# The maximum shift of a host atom and defect formation energy of point defects in crystals that contain molybdenum

My calculations with PET-OMat-S in UPET 0.3.1 gave the maximum shift of a host atom and defect formation energy of the 10 point defects in crystals that contain molybdenum shown in the table.

| crystal | crystal structure | defect | max. shift of a host atom (Å) | defect formation energy (eV) |
|---|---|---|---|---|
| TiAl10Mo | P312 | Ti-on-Al antisite (site 4 of 5), cell of 36 atoms | 0.03 | -0.4 |
| WMoSe4 | – | W vacancy, sheet, cell of 35 atoms | 0.07 | 4.3 |
| GaMo4S8 | F-43m | Mo vacancy, cell of 25 atoms | 0.16 | 3.0 |
| Fe2MoB4 | Immm | B vacancy (9-fold site), cell of 34 atoms | 0.07 | 1.1 |
| Ti2MoSi2 | P4/mbm | Ti-on-Mo antisite, cell of 40 atoms | 0.02 | -0.2 |
| Ti2WMoH2 | Cm | W-on-Mo antisite, cell of 24 atoms | 0.03 | 0.1 |
| YNbMo4 | F-43m | Nb-on-Y antisite, cell of 24 atoms | 0.05 | 0.1 |
| WMo2Se4S2 | – | Mo vacancy (next to 4 S and 2 Se), sheet, cell of 26 atoms | 0.08 | 5.5 |
| NbAlMoC | P-6m2 | Nb vacancy, cell of 31 atoms | 0.07 | 3.1 |
| NbMoN2 | P-6m2 | Mo-on-Nb antisite, cell of 36 atoms | 0.03 | 1.4 |

At the top of the range for maximum shift of a host atom is the Mo vacancy in GaMo4S8 with 0.16 Å, and at the bottom is the Ti-on-Mo antisite in Ti2MoSi2 with 0.02 Å. When I compared the defect formation energy with the maximum shift of a host atom, a higher defect formation energy was most of the time linked to a larger maximum shift of a host atom.

I noticed at least one case that does not fit. With 4.3 eV, the defect formation energy of the W vacancy in WMoSe4 is higher than the 3.0 eV of the Mo vacancy in GaMo4S8, but the maximum shift of a host atom of the W vacancy in WMoSe4 is smaller, at 0.07 Å against 0.16 Å. The comparison of the Mo-on-Nb antisite in NbMoN2 with the Nb-on-Y antisite in YNbMo4 breaks the tendency too: the Mo-on-Nb antisite in NbMoN2 has a higher defect formation energy, 1.4 eV rather than 0.1 eV, but a maximum shift of a host atom that is smaller, 0.03 Å rather than 0.05 Å.

Here the defects carry no charge, and their energies assume that atoms are exchanged with the pure elements.